Computed maximum zone-centre phonon frequency without LO shift and formation energy, crystals that contain titanium

Below are the maximum zone-centre phonon frequency without LO shift and formation energy for 14 crystals that contain titanium. All values are my own calculations, done with PET-OMat-S in UPET 0.3.1.

| crystal | structure | max. phonon at Γ, no LO shift (cm⁻¹) | formation energy (eV/atom) |
|---|---|---|---|
| HfTiS4 | P-4m2 | 382.6 | -1.11 |
| Zr2Hf2TiN5 | Immm | 554.9 | -1.78 |
| ZrHfTi2N4 | P4/mmm | 588.1 | -1.75 |
| ZrTiVN3 | P3m1 | 562.0 | -1.49 |
| TiVCrN3 | P3m1 | 586.2 | -1.08 |
| TiPbN2 | R-3m | 506.2 | -0.43 |
| Ti2Co3Mo3 | Amm2 | 297.0 | 0.09 |
| TiTaMo4 | Amm2 | 267.3 | -0.11 |
| ZrTiPt2Si2 | Pmn2_1 | 404.1 | -1.07 |
| ZrTiRuN3 | P3m1 | 596.5 | -1.01 |
| TiGe3 | I4/mmm | 208.1 | -0.06 |
| HfTi2NbSi4 | Pmmm | 375.8 | -0.45 |
| TiCoNi2Ge4 | Pm | 291.2 | -0.24 |
| Ti2AlMoC2 | P6_3mc | 654.7 | -0.67 |

As a rule in this table, a higher maximum zone-centre phonon frequency without LO shift goes together with a lower formation energy. Ti2AlMoC2 and Zr2Hf2TiN5 go against this. Ti2AlMoC2 has the higher maximum zone-centre phonon frequency without LO shift of the two, 654.7 cm⁻¹ compared with 554.9 cm⁻¹, but its formation energy, -0.67 eV/atom, is higher than the -1.78 eV/atom of Zr2Hf2TiN5. Among the entries, 5 crystals contain zirconium. Their mean formation energy is -1.42 eV/atom, while the others average -0.45 eV/atom.